**Table of maximum atomic spin moment and density of states near the Fermi level for point defects in crystals that contain nickel**

Listed here are 13 point defects in crystals that contain nickel with their maximum atomic spin moment and density of states near the Fermi level, as calculated with r2SCAN in VASP. Before these calculations I relaxed the crystal structures with a different method, PBE.

| crystal | crystal structure | defect | max. spin moment of an atom (μB) | DOS within 0.4 eV of the Fermi level (states/eV per atom) |
|---|---|---|---|---|
| AlCo2Ni | I4/mmm | 20% Cd | 1.7 | 0.77 |
| Ti4Al11Ni | P4mm | Ti vacancy (site 3 of 4), cell of 31 atoms | 0.6 | 0.43 |
| MnInNi2 | Heusler | Mn vacancy, cell of 31 atoms | 3.9 | 0.54 |
| MnNi | CsCl type | Ni-on-Mn antisite, cell of 32 atoms | 3.8 | 0.49 |
| Mn2Co3Ni3 | P-4m2 | 16.7% Cu | 3.6 | 0.72 |
| ScNi2Si2 | I4/mmm | 25% Co | 1.0 | 0.52 |
| FeNiN | P4/mmm | Ni vacancy, cell of 23 atoms | 2.8 | 0.65 |
| Ni3Ag3Sn2 | P-4m2 | 16.7% Fe | 2.8 | 0.51 |
| FeNi | P4mm | 25% Al | 3.0 | 0.66 |
| Ni4CuAgSn2 | R-3m | 25% Mn | 3.9 | 0.53 |
| Ni3Pt | Cu3Au type | C interstitial, cell of 33 atoms | 0.9 | 1.14 |
| Fe3Co2Ni | Cmmm | Fe-on-Co antisite, cell of 24 atoms | 3.0 | 0.65 |
| MnNiGe | P6_3/mmc | 25% Au | 4.0 | 0.49 |

Knowing the maximum atomic spin moment of a crystal in this table tells little about its density of states near the Fermi level. No crystal here exceeds the density of states near the Fermi level of the C interstitial in Ni3Pt, which is 1.14 states/eV per atom, and none falls below that of the Ti vacancy in Ti4Al11Ni, which is 0.43 states/eV per atom.